Here we look at 10 crystals of space group P3m1. Their density and mean nearest-neighbour distance, as listed below, are results of calculations with PET-OMat-S+D3(BJ), performed in UPET. Unlike the other columns, the mean atomic mass does not come from the calculations but from the formula of each crystal.

| crystal | mean atomic mass (u) | density (g/cm³) | mean nearest-neighbour distance (Å) |
|---|---|---|---|
| Mg3CdS4 | 39.2 | 2.83 | 2.448 |
| Al3Ga3AsP5 | 43.3 | 3.48 | 2.370 |
| AlIn3P4 | 61.9 | 4.26 | 2.473 |
| Ca2BiI | 104.0 | 4.43 | 3.113 |
| Si3SnC4 | 31.4 | 4.48 | 1.904 |
| ZrTiSe2S2 | 60.2 | 4.68 | 2.531 |
| Zn2CdHgS4 | 71.5 | 5.31 | 2.403 |
| In8Te3Se3S2 | 100.1 | 5.40 | 2.706 |
| ZnGeN2 | 41.5 | 5.91 | 1.880 |
| Bi5SbTe7Se2 | 147.9 | 7.62 | 3.048 |

The table suggests a connection between mean nearest-neighbour distance and mean atomic mass. Crystals with a larger mean nearest-neighbour distance usually show a higher mean atomic mass as well. The tendency does not hold for every pair. Compare Mg3CdS4 and Al3Ga3AsP5: Mg3CdS4 has the larger mean nearest-neighbour distance (2.448 Å against 2.370 Å), while its mean atomic mass is lower (39.2 u against 43.3 u). Among these crystals, the mean nearest-neighbour distance is largest for Ca2BiI and smallest for ZnGeN2, with values of 3.113 Å and 1.880 Å respectively.